**Band gap and electron affinity across a set of films that contain silicon**

GPAW with local orbitals was used with PBE to calculate band gap and electron affinity. The calculations cover 6 films that contain silicon. The table below gives the results.

| crystal | crystal structure | film | band gap (eV) | electron affinity (eV) |
|---|---|---|---|---|
| SiO2(100) | rutile | 14.8 Å | 4.45 | 3.9 |
| SiC(10-10) | P6_3mc | 5.4 Å, H-capped | 3.27 | 1.7 |
| SiGe2Sn(11-20) | R3m | 4.2 Å, H-capped | 1.89 | 3.0 |
| Si2Ge(010) | Imm2 | 5.9 Å, H-capped | 1.60 | 3.2 |
| Si3N4(0001) | P6_3/m | 4.4 Å | 1.21 | 4.5 |
| CdSiN2(11-20) | R3m | 7.9 Å | 0.46 | 4.6 |

In this table, a larger band gap tends to go with a smaller electron affinity. The tendency has exceptions. SiO2(100) and SiGe2Sn(11-20) are an example of an exception. Although the band gap of SiO2(100) is larger, at 4.45 eV against 1.89 eV, its electron affinity is larger, at 3.9 eV against 3.0 eV. The band gap ranges from 0.46 eV for CdSiN2(11-20) to 4.45 eV for SiO2(100).